### Table of lattice parameter a, formation energy and density for crystals of space group P6/mmm that contain iridium

We calculated the lattice parameter a, formation energy and density of 17 crystals of space group P6/mmm that contain iridium with PET-OMat-S in UPET. The results are collected in the table below.

<table>
<tr><th>crystal</th><th>a (Å)</th><th>formation energy (eV/atom)</th><th>density (g/cm³)</th></tr>
<tr><td>BaScIr6Si4</td><td>5.6746</td><td>-0.672</td><td>11.8</td></tr>
<tr><td>CaZrIr6Si4</td><td>5.5289</td><td>-0.725</td><td>11.9</td></tr>
<tr><td>BaTiIr6Si4</td><td>5.6478</td><td>-0.513</td><td>12.0</td></tr>
<tr><td>MgZrIr6Si4</td><td>5.4940</td><td>-0.569</td><td>12.0</td></tr>
<tr><td>BaZrIr6Si4</td><td>5.6421</td><td>-0.627</td><td>12.3</td></tr>
<tr><td>BaNbIr6Si4</td><td>5.6242</td><td>-0.432</td><td>12.4</td></tr>
<tr><td>LaIr3Si2</td><td>5.6617</td><td>-0.937</td><td>12.5</td></tr>
<tr><td>IrSn</td><td>5.6646</td><td>-0.144</td><td>12.6</td></tr>
<tr><td>LaIr3SiGe</td><td>5.6743</td><td>-0.812</td><td>12.9</td></tr>
<tr><td>BaHfIr6Si4</td><td>5.6354</td><td>-0.595</td><td>13.0</td></tr>
<tr><td>BaTaIr6Si4</td><td>5.6030</td><td>-0.387</td><td>13.2</td></tr>
<tr><td>LaLuIr6B4</td><td>5.5063</td><td>-0.658</td><td>15.2</td></tr>
<tr><td>DyIr3B2</td><td>5.4747</td><td>-0.693</td><td>15.6</td></tr>
<tr><td>DyLuIr6B4</td><td>5.4598</td><td>-0.687</td><td>15.8</td></tr>
<tr><td>LuIr3B2</td><td>5.4449</td><td>-0.682</td><td>16.0</td></tr>
<tr><td>LaIr5</td><td>5.3853</td><td>-0.281</td><td>16.8</td></tr>
<tr><td>ThIr5</td><td>5.3257</td><td>-0.431</td><td>18.4</td></tr>
</table>

The formation energy is highest for IrSn, at -0.144 eV/atom, and lowest for LaIr3Si2, at -0.937 eV/atom. The formation energy does not follow the lattice parameter a in any clear way for these crystals.

The series BaTiIr6Si4 -0.513 eV/atom, BaZrIr6Si4 -0.627 eV/atom, BaHfIr6Si4 -0.595 eV/atom differs in one element only, which moves down a group of the periodic table. Along the series the formation energy goes up at some steps and down at others. Although BaScIr6Si4 and IrSn are almost equal in lattice parameter a (5.6746 Å, 5.6646 Å), they differ clearly in formation energy (-0.672 eV/atom, -0.144 eV/atom).